Table of formation energy and band gap for crystals of space group Fd-3m that contain oxygen

Here you find calculated formation energy and band gap for 17 crystals of space group Fd-3m that contain oxygen. The method is PBEsol, and the program is CP2K. The mean atomic mass is not a calculated result. It follows from the formula.

```
crystal   mean atomic mass (u)  formation energy (eV/atom)  band gap (eV)
TiO2                      26.6                       −2.98            3.2
La2Ti2O7                  44.1                       −3.34            2.8
Y2Ti2O7                   35.0                       −3.44            2.8
GeO2                      34.9                       −1.38            2.3
Sc2Ti2O7                  27.1                       −3.29            2.3
Hf2Sb2O7                  64.8                       −2.45            2.2
Si2Sb2O7                  37.4                       −1.88            2.0
Sn2Sb2O7                  53.9                       −1.33            1.9
Ti2Sb2O7                  41.0                       −2.18            1.9
Ta2Sn2O7                  64.7                       −2.37            1.6
SnO2                      50.2                       −0.96            1.1
TaAgO3                    67.4                       −2.06            0.9
AgNbO3                    49.8                       −1.79            0.8
AgPO3                     37.4                       −1.23            0.2
Fe3O4                     33.1                       −1.38            0.0
Ga3O4                     39.0                       −1.67            0.0
Ni3O4                     34.3                       −0.89            0.0
```

Compare the band gap and formation energy columns. Mostly, where the band gap is larger, the formation energy is lower. The trend is not strict. For GeO2 the band gap is 2.3 eV, for Ta2Sn2O7 it is 1.6 eV. So GeO2 has the larger band gap. But the formation energy of GeO2 (−1.38 eV/atom) is higher than that of Ta2Sn2O7 (−2.37 eV/atom). There is a further exception. SnO2 has a larger band gap than Ga3O4, 1.1 eV against 0.0 eV. Its formation energy, however, is higher. The values are −0.96 eV/atom for SnO2 and −1.67 eV/atom for Ga3O4. Group the crystals by whether they contain titanium. The 5 that do have a mean band gap of 2.6 eV. Those that do not have a mean of 1.1 eV.